The values in the table below are the lattice parameter a, minimum direct gap, elastic constant C44 and Debye temperature of 9 crystals with the antifluorite structure, calculated with r2SCAN using GPAW 26.7.0.

| crystal | a (Å) | minimum direct gap (eV) | C44 (GPa) | elastic Debye temperature (K) |
|---|---|---|---|---|
| Li2S | 5.71 | 4.87 | 35.2 | 603.71 |
| Li2Se | 6.01 | 4.03 | 29.3 | 391.61 |
| Mg2Si | 6.34 | 2.48 | 50.4 | 598.59 |
| Li2Te | 6.53 | 3.78 | 22.1 | 277.93 |
| Mg2Sn | 6.76 | 2.04 | 40.3 | 355.10 |
| Ca2Si | 7.17 | 0.80 | 22.4 | 394.33 |
| Ca2Ge | 7.18 | 0.83 | 21.9 | 329.47 |
| Sr2Si | 7.63 | 0.54 | 15.1 | 253.03 |
| Ba2Si | 8.02 | 0.18 | 7.9 | 165.24 |

The Debye temperature ranges from 165.24 K for Ba2Si up to 603.71 K for Li2S. The Debye temperature follows the elastic constant C44 fairly well, in the sense that crystals whose elastic constant C44 is higher mostly have a higher Debye temperature too. An example that does not follow the pattern is Mg2Sn, whose elastic constant C44 of 40.3 GPa exceeds the 22.4 GPa of Ca2Si, while the Debye temperature of Mg2Sn (355.10 K) is lower than that of Ca2Si (394.33 K). Take Mg2Si 598.59 K, Ca2Si 394.33 K, Sr2Si 253.03 K, Ba2Si 165.24 K, where one element moves down its group and the rest stay the same. The Debye temperature goes down at every step.